Using MACE-MPA-0 in MACE, I worked out the density, mean nearest-neighbour distance and formation energy for 11 crystals of space group Im-3, and these calculated values make up the table below. The column for mean atomic mass follows from the formula alone and did not need any calculation.

| crystal | density (g/cm³) | mean nearest-neighbour distance (Å) | formation energy (eV/atom) | mean atomic mass (u) |
|---|---|---|---|---|
| NbAl12 | 3.1 | 2.7565 | −0.11 | 32.05 |
| Al12Mo | 3.3 | 2.7150 | −0.13 | 32.29 |
| EuOs4Sb12 | 9.5 | 2.6964 | −0.15 | 139.65 |
| MnAl12 | 3.1 | 2.6446 | −0.10 | 29.13 |
| PrOs4P12 | 7.9 | 2.3733 | −0.61 | 74.91 |
| LaOs4P12 | 7.9 | 2.3725 | −0.64 | 74.80 |
| LaFe4P12 | 5.1 | 2.2962 | −0.62 | 43.18 |
| Hf4Cd3SnO12 | 8.6 | 2.1601 | −2.68 | 68.09 |
| Hf4Zn3SnO12 | 8.3 | 2.1141 | −2.73 | 61.04 |
| Ti4Zn3SnO12 | 5.4 | 2.0321 | −2.44 | 34.92 |
| CaCu3Ru4O12 | 6.5 | 1.9861 | −1.21 | 41.35 |

The data suggest that the mean nearest-neighbour distance tends to increase with the formation energy, even if not every crystal follows this. MnAl12 and Al12Mo are a case where the tendency fails, since MnAl12 has the higher formation energy (−0.10 eV/atom compared with −0.13 eV/atom) but a mean nearest-neighbour distance that is smaller (2.6446 Å compared with 2.7150 Å). The mean nearest-neighbour distance ranges from 1.9861 Å for CaCu3Ru4O12 up to 2.7565 Å for NbAl12.